**A computational survey of density of states near the Fermi level, density and band gap in crystals that contain chlorine**

The density of states near the Fermi level, density and band gap of 8 crystals that contain chlorine were determined by PBEsol calculations in Quantum ESPRESSO 7.5 and are presented below.

| crystal | structure | DOS within 0.2 eV of the Fermi level (states/eV per atom) | density (g/cm³) | band gap (eV) |
|---|---|---|---|---|
| K2WCl6 | Fm-3m | 1.1 | 3.48 | 0.000 |
| Ni2NCl | P-4m2 | 0.5 | 5.60 | 0.000 |
| Ca2CuCl2O2 | I4/mmm | 0.1 | 3.76 | 0.000 |
| Cs2MnTlCl6 | Fm-3m | 0.2 | 4.17 | 0.000 |
| NbNCl | Pmn2_1 | 0.4 | 3.85 | 0.000 |
| Sr2TlAsCl2 | P-6m2 | 0.6 | 4.69 | 0.000 |
| Cd2SbCl | R3m | 0.2 | 4.91 | 0.000 |
| Sb2PClO | P4/nmm | 0.2 | 5.28 | 0.000 |

The density ranges from 3.48 g/cm³ for K2WCl6 to 5.60 g/cm³ for Ni2NCl. The present results reveal no clear association between density and density of states near the Fermi level.